Here are the Fermi velocity, shear modulus and Poisson's ratio I got for 8 crystals that contain niobium. All values were calculated in VASP with PBEsol.

```
crystal	structure	mean Fermi velocity (×10⁵ m/s)	shear modulus (GPa)	Poisson's ratio
NbCu2Pt	P4/mmm	3.071	24.5	0.439
Nb2Cu	P4/mmm	4.455	35.3	0.397
NbMo	P2_1/m	6.561	83.4	0.339
NbFe3	Cu3Au type	3.472	88.6	0.332
NbMo	Cmme	6.354	88.3	0.329
NbAl	Cmmm	5.406	74.7	0.292
NbPtRh2	P4/mmm	3.802	153.7	0.272
NbMoC2	P4/mmm	6.942	200.9	0.252
```

Crystals with a higher Poisson's ratio mostly had a lower shear modulus. This did not hold for NbFe3 compared with NbAl. With a higher Poisson's ratio of 0.332 against 0.292, NbFe3 still had a higher shear modulus, 88.6 GPa against 74.7 GPa. NbCu2Pt had the highest Poisson's ratio in the table (0.439), and NbMoC2 had the lowest Poisson's ratio (0.252).